The density of states near the Fermi level and Fermi velocity below were calculated for 6 crystals that contain aluminium with PW91, using Elk 10.4.9. The structures used here were relaxed with PBE in advance. The mean atomic mass is not a calculated result. It follows from the formula.

| crystal | DOS within 0.2 eV of the Fermi level (states/eV per atom) | mean atomic mass (u) | mean Fermi velocity (×10⁵ m/s) |
|---|---|---|---|
| Zr2MnAl (Heusler) | 0.50 | 66.1 | 2.43 |
| Zr2HfAl (Heusler) | 1.40 | 97.0 | 2.53 |
| AlCo (CsCl type) | 0.44 | 43.0 | 3.07 |
| AlNiCu (half-Heusler) | 0.50 | 49.7 | 6.90 |
| AlCuPt (half-Heusler) | 0.36 | 95.2 | 8.46 |
| AlAg (R-3m) | 0.34 | 67.4 | 10.26 |

Of all entries, AlAg has the highest Fermi velocity (10.26 ×10⁵ m/s) and Zr2MnAl the lowest (2.43 ×10⁵ m/s). The density of states near the Fermi level is mostly lower where the Fermi velocity is higher. Against this tendency, the Fermi velocity of Zr2HfAl exceeds that of Zr2MnAl (2.53 ×10⁵ m/s against 2.43 ×10⁵ m/s), while its density of states near the Fermi level is higher: 1.40 states/eV per atom against 0.50 states/eV per atom.